Crystals of four elements, calculated band gaps

The band gaps given here for 6 crystals of four elements were calculated, with PBE as the method and GPAW as the code. The relaxation of the structures was carried out with PBEsol, before the calculations reported here. Unlike the other columns, the mean atomic mass is simply worked out from the formula.

\begin{tabular}{lrr}
\hline
crystal & mean atomic mass (u) & band gap (eV) \\
\hline
NaScHf2O6 (Pmm2) & 52.09 & 3.05 \\
LaY5Nb2O14 (C2/m) & 45.15 & 2.97 \\
Sc2GaBN4 (P3m1) & 28.31 & 2.04 \\
Co2Ni2SiGe3 (Pm) & 60.15 & 0.00 \\
K2Hg3Ge2S8 (C2) & 72.11 & 1.54 \\
Hg2SnTeS2 (Imm2) & 118.60 & 0.00 \\
\hline
\end{tabular}

In most cases, the crystal with the higher mean atomic mass has the smaller band gap. Against the tendency, the band gap of NaScHf2O6 is larger than that of Sc2GaBN4 (3.05 eV against 2.04 eV), even though NaScHf2O6 has the higher mean atomic mass (52.09 u against 28.31 u).